For this part of the report, 9 crystals that contain fluorine were calculated with GLLB-SC in GPAW 26.7.0, and their band gaps are given in the table. Before these calculations, all structures had been relaxed with LDA. The mean atomic mass followed from the formula and was therefore not one of the calculated results.

| crystal | band gap (eV) | mean atomic mass (u) |
|---|---|---|
| BaCdPF (P4/nmm) | 1.97 | 75 |
| CsTlF3 (Fm-3m) | 2.86 | 79 |
| CsPbBr2F (P4/mmm) | 3.02 | 104 |
| PbClF (half-Heusler) | 6.14 | 87 |
| CdF2 (fluorite) | 6.41 | 50 |
| CaClF (half-Heusler) | 10.95 | 32 |
| Cs2ZrF6 (P-3m1) | 11.28 | 52 |
| MgF2 (rutile) | 13.02 | 21 |
| CaF2 (fluorite) | 13.38 | 26 |

I found that a larger band gap usually went together with a lower mean atomic mass. An exception to this was CsPbBr2F: its band gap (3.02 eV) was larger than that of BaCdPF (1.97 eV), but its mean atomic mass (104 u) was higher than that of BaCdPF (75 u). CaF2 had the largest band gap of all the crystals, 13.38 eV, whereas the band gap of BaCdPF was the smallest, 1.97 eV.